Calculated density of states near the Fermi level, maximum atomic spin moment and degree of spin polarisation near the Fermi level of crystals of two elements

All entries in the table come from PBE calculations in SIESTA and give the density of states near the Fermi level, maximum atomic spin moment and degree of spin polarisation near the Fermi level of 8 crystals of two elements.

```json
[
  {"crystal": "FeNi3 (R-3m)", "DOS within 0.2 eV of the Fermi level (states/eV per atom)": 1.2, "max. spin moment of an atom (μB)": 2.586, "degree of spin polarisation (%)": 72},
  {"crystal": "AlRu3 (Fm-3m)", "DOS within 0.2 eV of the Fermi level (states/eV per atom)": 0.9, "max. spin moment of an atom (μB)": 1.021, "degree of spin polarisation (%)": 8},
  {"crystal": "TaCo (CsCl type)", "DOS within 0.2 eV of the Fermi level (states/eV per atom)": 0.7, "max. spin moment of an atom (μB)": 1.463, "degree of spin polarisation (%)": 17},
  {"crystal": "Co3N (P6_322)", "DOS within 0.2 eV of the Fermi level (states/eV per atom)": 1.2, "max. spin moment of an atom (μB)": 1.015, "degree of spin polarisation (%)": 56},
  {"crystal": "FeNi4 (C2/m)", "DOS within 0.2 eV of the Fermi level (states/eV per atom)": 1.3, "max. spin moment of an atom (μB)": 2.801, "degree of spin polarisation (%)": 74},
  {"crystal": "Fe3Co2 (R-3m)", "DOS within 0.2 eV of the Fermi level (states/eV per atom)": 0.7, "max. spin moment of an atom (μB)": 2.628, "degree of spin polarisation (%)": 57},
  {"crystal": "MgTi (P4/mmm)", "DOS within 0.2 eV of the Fermi level (states/eV per atom)": 1.0, "max. spin moment of an atom (μB)": 0.958, "degree of spin polarisation (%)": 6},
  {"crystal": "IrRu (CsCl type)", "DOS within 0.2 eV of the Fermi level (states/eV per atom)": 1.8, "max. spin moment of an atom (μB)": 0.637, "degree of spin polarisation (%)": 4}
]
```

The largest maximum atomic spin moment in the table belongs to FeNi4 (2.801 μB), the smallest maximum atomic spin moment to IrRu (0.637 μB). In most cases, the higher the degree of spin polarisation near the Fermi level, the larger the maximum atomic spin moment. The trend does not hold for FeNi3 and Fe3Co2, among others: FeNi3 has the higher degree of spin polarisation near the Fermi level of the two (72 % against 57 %) but a smaller maximum atomic spin moment (2.586 μB against 2.628 μB). Grouping the crystals by whether they contain iron gives a mean maximum atomic spin moment of 2.672 μB for the 3 that do and 1.019 μB for the others.